## Calculated elastic constant C11, Poisson's ratio and volume per atom of crystals that contain selenium

The following table gives the elastic constant C11, Poisson's ratio and volume per atom for 10 crystals that contain selenium. Every entry is the result of a Stillinger-Weber calculation performed with LAMMPS 22 Jul 2025.

```
crystal	structure	C11 (GPa)	Poisson's ratio	volume per atom (Å³)
Hg4Te3Se	R3m	66.8	0.3460	32.24
Hg3Te2Se	P3m1	67.9	0.3455	31.77
ZnHg3Se4	P3m1	89.1	0.3372	26.63
Hg4SeS3	P3m1	96.0	0.3411	25.83
Zn2CdHg3Se6	P3m1	96.3	0.3228	26.10
Zn4TeSe3	P-43m	106.4	0.3024	24.31
Zn5Se4S	I-4m2	108.1	0.3135	22.23
Zn3Cd3Se2S4	P3m1	122.5	0.2757	23.17
Zn6Te4SeS	P3	123.0	0.3256	25.94
Zn2Cd4SeS5	P3m1	127.5	0.2776	23.39
```

I find that volume per atom and Poisson's ratio tend to rise together: where the volume per atom is larger, the Poisson's ratio is usually higher as well. I note an exception in Zn2CdHg3Se6 and Hg4SeS3. Although Zn2CdHg3Se6 has a larger volume per atom (26.10 Å³) than Hg4SeS3 (25.83 Å³), its Poisson's ratio of 0.3228 is lower than the 0.3411 found for Hg4SeS3.

The Poisson's ratio ranges from 0.2757 for Zn3Cd3Se2S4 to 0.3460 for Hg4Te3Se. Among the crystals that contain mercury, of which there are 5, the Poisson's ratio averages 0.3385, while among the rest it averages 0.2990.